For 7 crystals that contain lithium, the net spin moments per atom were calculated with LDA (VWN), using FLEUR MaX-R8.1, and are listed in the table. Structural relaxation was done beforehand, with PBEsol. The mean atomic mass comes from the formula of each crystal rather than from the calculations.

| crystal | structure | net moment per atom (μB) | mean atomic mass (u) |
|---|---|---|---|
| Li2EuAg3 | Cmmm | 1.2 | 81.58 |
| Li2MnN2 | P-3m1 | 0.6 | 19.37 |
| Li3Ni3AgO8 | R-3m | 0.2 | 28.85 |
| Li3FeN2 | Ibam | 0.1 | 17.45 |
| LiCrS2 | C2/m | 0.0 | 30.76 |
| LiCuO2 | R-3m | 0.0 | 25.62 |
| LiVS2 | C2/m | 0.0 | 30.50 |

In this table, the mean atomic mass and the net spin moment per atom show no clear relation to each other.